Calculated elastic constant C44, elastic constant C13 and bulk modulus are given for 9 crystals of space group R3m, using PET-OMat-S as implemented in UPET 0.3.1.

```
crystal,C44 (GPa),C13 (GPa),bulk modulus (GPa)
HfNb4C2N3,162.25,212.60,269
Zr2Hf2N3,69.94,108.27,194
HfMoSiC,23.99,149.05,178
AlCu2Ir,33.33,113.38,177
SiSnC2,104.56,57.74,157
GaInSbAs,22.87,21.33,46
Si3Ge2Sn5,23.76,28.66,45
Ga4InSb4As,22.94,21.80,43
Mg3HgTe3Se,10.74,22.46,36
```

Where the elastic constant C13 is higher, the bulk modulus is usually higher too. This does not hold for Mg3HgTe3Se and GaInSbAs: Mg3HgTe3Se has the higher elastic constant C13 (22.46 GPa against 21.33 GPa), but its bulk modulus is lower (36 GPa against 46 GPa). The 3 crystals that contain hafnium have a mean bulk modulus of 214 GPa, the others 84 GPa. Among all entries, HfNb4C2N3 has the highest bulk modulus at 269 GPa, while Mg3HgTe3Se has the lowest at 36 GPa.